### Density, density of states near the Fermi level and lattice parameter a of crystals of space group P3m1 that contain carbon

The following 18 crystals of space group P3m1 that contain carbon are listed with their density, density of states near the Fermi level and lattice parameter a, as calculated with WC in the program SIESTA 5.4.2.

```
crystal	density (g/cm³)	DOS within 0.2 eV of the Fermi level (states/eV per atom)	a (Å)
TiNbCN	6.518	0.74	2.9734
HfMoCN	11.511	0.36	3.0078
NbVC	6.990	0.58	3.0086
Si5Ge2C3	3.881	0.21	3.0773
HfTiCN	9.614	0.40	3.0842
NbWC	12.206	0.36	3.0844
WMoSi2C4	6.895	0.40	3.1036
TaNbC	11.496	0.30	3.1072
VMoSi2C4	4.646	0.47	3.1130
Hf3Ti3C4	8.824	0.40	3.1754
GeSnC	6.073	0.37	3.3217
SiGeC	4.466	0.17	3.3234
GePbC	8.206	0.32	3.3616
Si2GeC	3.824	0.24	3.4395
Ge2Sn5C3	6.224	0.24	3.5683
Si7C	2.442	0.10	3.6552
Ge2Pb5C3	8.667	0.29	3.7215
Ge5C	5.283	0.09	3.8050
```

Among these crystals, the lattice parameter a is largest for Ge5C and smallest for TiNbCN, at 3.8050 Å and 2.9734 Å respectively. Crystals with a higher density of states near the Fermi level tend to have a smaller lattice parameter a. One counterexample is GeSnC, whose density of states near the Fermi level of 0.37 states/eV per atom is higher than that of Si5Ge2C3 (0.21 states/eV per atom), although its lattice parameter a, 3.3217 Å, is larger than the 3.0773 Å of Si5Ge2C3. Taking the 8 crystals that contain germanium as a group, their mean lattice parameter a is 3.4523 Å. The remaining crystals average 3.1313 Å.